Point defects in crystals that contain caesium: gap between filled and empty levels and maximum atomic spin moment from calculation

For 7 point defects in crystals that contain caesium, the gap between filled and empty levels and maximum atomic spin moment were calculated with AM05 in SIESTA 5.4.2, and the table gathers the results. These calculations start from structures that had already been relaxed with r2SCAN.

| crystal | crystal structure | defect | gap between filled and empty levels (eV) | max. spin moment of an atom (μB) |
|---|---|---|---|---|
| CsCaH3 | cubic perovskite | Ca vacancy, cell of 39 atoms | 0.000 | 0.218 |
| CsClO3 | P2_1/m | 12.5% Se | 0.701 | 0.248 |
| CsCuC2 | P4_2/mmc | P-doped, cell of 32 atoms | 0.000 | 0.415 |
| Cs2PtF6 | P-3m1 | 25% Sr | 0.677 | 0.637 |
| CsNiCl3 | P6_3/mmc | 25% Cu | 0.111 | 1.429 |
| Cs2ScCoBr6 | P-3m1 | Cs interstitial, cell of 31 atoms | 0.084 | 1.870 |
| CsMnF3 | cubic perovskite | Cu-doped, cell of 30 atoms | 0.000 | 4.559 |

No clear link between maximum atomic spin moment and gap between filled and empty levels emerges from these rows.